Computed Fermi velocity, Drude plasma energy and density of states near the Fermi level for crystals of two elements

All entries in the table come from PBEsol calculations in the unnamed plane-wave code and give the Fermi velocity, Drude plasma energy and density of states near the Fermi level of 10 crystals of two elements.

```
crystal   structure  mean Fermi velocity (×10⁵ m/s)  Drude plasma energy (eV)  DOS within 0.2 eV of the Fermi level (states/eV per atom)
NbAs        WC type                             3.3                      1.97                                                       0.20
RhRu        WC type                             4.7                      7.64                                                       1.07
AuSn2      fluorite                             9.6                      7.75                                                       0.53
TaP2         P6/mmm                             7.1                      9.36                                                       0.62
MgAg3    Cu3Au type                            12.6                      8.65                                                       0.28
Nb3Cu          Cmmm                             4.3                      6.04                                                       0.79
CuS       NiAs type                             4.7                      5.79                                                       0.70
HfB       rock salt                             7.0                      7.17                                                       0.53
ScAg2        I4/mmm                             5.2                      4.39                                                       0.39
TiS          P4/nmm                             3.5                      5.23                                                       0.87
```

TaP2 has the highest Drude plasma energy (9.36 eV) and NbAs the lowest Drude plasma energy (1.97 eV). Across the table, a higher Drude plasma energy and a higher Fermi velocity generally occur together. Exceptions exist. One is Nb3Cu, whose Drude plasma energy of 6.04 eV is higher than the 4.39 eV of ScAg2, while its Fermi velocity of 4.3 ×10⁵ m/s is lower than the 5.2 ×10⁵ m/s of ScAg2. RhRu and AuSn2 nearly match in Drude plasma energy (7.64 eV, 7.75 eV) but not in Fermi velocity (4.7 ×10⁵ m/s, 9.6 ×10⁵ m/s).